Films that contain magnesium: band gap and surface energy

Listed below are 14 films that contain magnesium with their band gap and surface energy. The values were calculated in Quantum ESPRESSO 7.5 at the PBEsol level.

<table>
<tr><th>crystal</th><th>crystal structure</th><th>film</th><th>band gap (eV)</th><th>surface energy (J/m²)</th></tr>
<tr><td>MgGeO3(0001)</td><td>R-3</td><td>9.2 Å</td><td>3.8</td><td>1.024</td></tr>
<tr><td>Li2MgTl(110)</td><td>Heusler</td><td>7.1 Å</td><td>0.0</td><td>0.695</td></tr>
<tr><td>Mg2ZnO3(001)</td><td>C2/m</td><td>11.3 Å</td><td>2.0</td><td>1.425</td></tr>
<tr><td>MgHg4Te5(100)</td><td>I-4m2</td><td>6.9 Å</td><td>0.7</td><td>0.236</td></tr>
<tr><td>Mg2SnO4(010)</td><td>Pbam</td><td>14.7 Å</td><td>3.0</td><td>1.056</td></tr>
<tr><td>MgZr3(111)</td><td>Cu3Au type</td><td>7.7 Å</td><td>0.0</td><td>1.680</td></tr>
<tr><td>KMgAs(11-20)</td><td>P6_3mc</td><td>4.5 Å</td><td>1.0</td><td>0.420</td></tr>
<tr><td>Mg2SiSnN4(100)</td><td>I-4</td><td>4.7 Å</td><td>0.9</td><td>1.596</td></tr>
<tr><td>MgSb2(010)</td><td>P2_1/m</td><td>6.0 Å</td><td>0.0</td><td>0.507</td></tr>
<tr><td>MgZn2Se3(010)</td><td>Imm2</td><td>18.3 Å</td><td>1.8</td><td>0.409</td></tr>
<tr><td>MgS(001)</td><td>rock salt</td><td>15.5 Å</td><td>2.8</td><td>0.492</td></tr>
<tr><td>MgCu3(11-20)</td><td>R-3m</td><td>8.1 Å</td><td>0.0</td><td>1.080</td></tr>
<tr><td>MgZnSe2(11-20)</td><td>P3m1</td><td>4.1 Å</td><td>2.9</td><td>0.362</td></tr>
<tr><td>MgZn2CdTe4(010)</td><td>Cm</td><td>11.0 Å</td><td>1.7</td><td>0.314</td></tr>
</table>

No crystal in the table had a surface energy above that of MgZr3(111), which was 1.680 J/m², or below that of MgHg4Te5(100), which was 0.236 J/m². The band gaps did not follow the surface energies in any clear way. A mean surface energy of 1.168 J/m² was found for the 3 crystals that contain oxygen, compared with 0.708 J/m² for the remaining ones.